Using SevenNet 0.13.0 with SevenNet-0, we computed the density, mean nearest-neighbour distance and formation energy for a set of 10 crystals that contain iodine, listed in the table that follows. The mean atomic mass in the table is not a calculated result but follows directly from each formula.

| crystal | structure | mean atomic mass (u) | density (g/cm³) | mean nearest-neighbour distance (Å) | formation energy (eV/atom) |
|---|---|---|---|---|---|
| NiI | rock salt | 92.8 | 7.9 | 2.69 | 0.346 |
| ZnCuIN | R3m | 67.5 | 6.2 | 2.30 | 0.337 |
| MgZnIN | R3m | 57.6 | 5.3 | 2.40 | -0.309 |
| Cs2CuAsI6 | Fm-3m | 116.6 | 5.0 | 3.13 | -0.842 |
| Rb2HfI5Cl | I4mm | 113.3 | 4.3 | 3.03 | -1.489 |
| BaSrI2F2 | P2_1/m | 86.1 | 4.0 | 2.75 | -2.906 |
| K2ReI3Cl3 | Fmm2 | 83.5 | 3.9 | 2.80 | -1.071 |
| CaI2 | Pnnm | 98.0 | 3.8 | 3.14 | -1.751 |
| KSnI3 | cubic perovskite | 107.7 | 3.7 | 3.37 | -0.988 |
| Na6IBrO2 | P4/mmm | 37.7 | 3.1 | 2.52 | -1.377 |

The density and the formation energy follow each other fairly well. A higher density usually means a higher formation energy. Compare Rb2HfI5Cl with KSnI3: the density is higher for Rb2HfI5Cl (4.3 g/cm³ against 3.7 g/cm³), while the formation energy is lower (-1.489 eV/atom against -0.988 eV/atom). Among these crystals, NiI has the highest formation energy, at 0.346 eV/atom, while BaSrI2F2 has the lowest formation energy, at -2.906 eV/atom.